Calculated ionisation energy, band gap and electron affinity for films with (10-10) faces

The following table covers 8 films with (10-10) faces. It shows their calculated ionisation energy, band gap and electron affinity, obtained with r2SCAN in GPAW 26.7.0. The atomic positions and cell shapes had already been relaxed with PBEsol. The present calculations start from those structures.

```
crystal           crystal structure             film  ionisation energy (eV)  band gap (eV)  electron affinity (eV)
BP(10-10)                  wurtzite            5.5 Å                     5.6           1.13                    4.48
AlGaCu2O4(10-10)              P-3m1            7.6 Å                     4.9           1.16                    3.76
Li3N(10-10)                  P6/mmm            9.4 Å                     2.9           1.18                    1.69
Sn(10-10)                  P6_3/mmc  4.0 Å, H-capped                     5.0           1.44                    3.55
GaN(10-10)                 wurtzite            8.3 Å                     5.9           2.11                    3.82
AlP(10-10)                 wurtzite           16.7 Å                     6.0           2.15                    3.81
AlN(10-10)                 wurtzite           16.2 Å                     5.9           3.29                    2.57
Li2HfF6(10-10)                P-31m           12.9 Å                     9.3           8.36                    0.91
```

- Sorting the rows by ionisation energy reveals a pattern. Crystals whose ionisation energy is higher tend to have a band gap that is larger, though not in every case.
- BP(10-10) and Li3N(10-10) go against this tendency. BP(10-10) has the higher ionisation energy of the two (5.6 eV and 2.9 eV), but its band gap of 1.13 eV is smaller than that of Li3N(10-10), which is 1.18 eV.
- The band gap is largest for Li2HfF6(10-10) (8.36 eV) and smallest for BP(10-10) (1.13 eV).